**Surface energy and mean nearest-neighbour distance for a set of films that contain arsenic**

Given: the surface energy and mean nearest-neighbour distance of 9 films that contain arsenic, as calculated with MACE-MPA-0 in MACE 0.3.16.

| crystal | crystal structure | film | surface energy (J/m²) | mean nearest-neighbour distance (Å) |
|---|---|---|---|---|
| Ga5Sb3As2(11-20) | R3m | 6.3 Å | 0.441 | 2.549 |
| NiAs(10-10) | NiAs type | 12.5 Å | 0.792 | 2.418 |
| LaAs(001) | rock salt | 15.3 Å | 0.569 | 3.046 |
| FeAsS(010) | P2_1/c | 11.2 Å | 1.062 | 2.215 |
| AlInSbAs(11-20) | R3m | 5.9 Å | 0.376 | 2.661 |
| GaInSbAs(11-20) | P3m1 | 4.4 Å | 0.375 | 2.537 |
| AlGa2As3(100) | Imm2 | 6.1 Å | 0.609 | 2.451 |
| Ga3AlAs4(010) | Cm | 8.2 Å | 0.586 | 2.464 |
| Al2AsP(11-20) | R3m | 17.8 Å | 0.706 | 2.381 |

At 3.046 Å, the mean nearest-neighbour distance of LaAs(001) is the largest. At 2.215 Å, that of FeAsS(010) is the smallest. Where the surface energy is higher, the mean nearest-neighbour distance tends to be smaller. The tendency does not hold for LaAs(001) against GaInSbAs(11-20). With a surface energy of 0.569 J/m² against 0.375 J/m², LaAs(001) still has a mean nearest-neighbour distance of 3.046 Å, which is larger than the 2.537 Å of GaInSbAs(11-20).